The data set covers 9 crystals of three elements. For each of them the table gives the elastic constant C33, formation energy and Young's modulus, calculated with PET-OMAD-S in UPET 0.3.1.

| crystal | C33 (GPa) | formation energy (eV/atom) | Young's modulus (GPa) |
|---|---|---|---|
| ZrMoN2 (R-3m) | 405.3 | −1.1316 | 227.6 |
| NaAsSe2 (R3m) | 81.3 | −0.5041 | 50.6 |
| Y3AlN4 (P3m1) | 97.8 | −1.4653 | 69.7 |
| AlBN2 (P3m1) | 616.3 | −1.0582 | 346.7 |
| BaLaSi4 (P6/mmm) | 101.7 | −0.5091 | 75.4 |
| In4AsP3 (R3m) | 116.3 | −0.1975 | 77.2 |
| HfTaC2 (P4/mmm) | 624.6 | −0.8893 | 416.8 |
| In2CdSe4 (I-4) | 44.9 | −0.5357 | 40.5 |
| HfSiC2 (P-4m2) | 299.1 | 0.0096 | 151.5 |

In this table HfTaC2 reaches the highest Young's modulus, 416.8 GPa, while In2CdSe4 has the lowest Young's modulus, 40.5 GPa. Ordering the rows by Young's modulus also orders them by elastic constant C33, with no exception.